Crystals that contain silver: Young's modulus and electronic permittivity

This page collects calculated values of Young's modulus and electronic permittivity for 8 crystals that contain silver. All calculations were carried out in the unnamed code with PBEsol.

```
crystal      structure  Young's modulus (GPa)  electronic relative permittivity
Al2GaAg3O6        C2/m                 158.30                             6.116
Ba2Ag2O3          C2/m                  46.67                             4.705
Mg2InAgS4        I-42m                  45.83                             5.577
GaAgSnS4           I-4                  44.14                             7.312
ScAlCuAgS4         I-4                  39.79                             7.343
NaAgCl2         P4/mmm                  35.13                             4.022
NaLiAg2Cl4        Pmm2                  33.34                             3.885
Sc3AgAs2Se2      P-4m2                  18.25                             8.257
```

In this set of crystals, the Young's modulus shows no clear dependence on the electronic permittivity. Whether all of these crystals can actually be made is not shown by such calculations, and some are known only on paper.